## Crystals that contain copper: static permittivity and minimum direct gap

In the following table, 7 crystals that contain copper are compared by their static permittivity and minimum direct gap. These values come from calculations with r2SCAN+D3(BJ)-ATM in the unnamed plane-wave code.

```
crystal             static relative permittivity  minimum direct gap (eV)
LaCuO2 (P6_3/mmc)                          11.96                      2.8
AlCuS2 (P6_3/mmc)                           9.19                      1.9
YCuO2 (P6_3/mmc)                           10.18                      3.0
AlGaCu2S4 (I-42m)                           8.77                      1.4
GaCuO2 (R-3m)                               9.79                      2.2
AlGaCu2O4 (R-3m)                            9.38                      2.7
AlCuSe2 (P6_3/mmc)                          9.80                      1.5
```

The static permittivity and the minimum direct gap seem to follow each other: in most cases, a crystal with a higher static permittivity also has a larger minimum direct gap. AlCuSe2 departs from this tendency: its static permittivity is higher than that of AlGaCu2O4 (9.80 against 9.38), yet its minimum direct gap is smaller (1.5 eV against 2.7 eV). Taking only the 4 crystals that contain aluminium, the mean static permittivity comes out as 9.29, compared with 10.64 for the remaining ones.